### Calculated values of band gaps for crystals that contain selenium

The table lists the band gaps of 6 crystals that contain selenium, which we calculate with HSE06 in the unnamed plane-wave code. We relax the crystal structures with r2SCAN+rVV10 before these calculations. The formula alone gives the mean atomic mass, so this column is not a calculated result.

| crystal | structure | mean atomic mass (u) | band gap (eV) |
|---|---|---|---|
| TiNbSe2S2 | P-3m1 | 60 | 0.00 |
| MoSnSeS3 | Pm | 65 | 0.00 |
| NiSe2 | P6_3/mmc | 72 | 0.00 |
| Pb2SeS | P4mm | 131 | 0.65 |
| Ge4Se3S | Pm | 70 | 1.49 |
| Se2C | Pbcn | 57 | 2.74 |

In this table, band gap and mean atomic mass show no clear relation.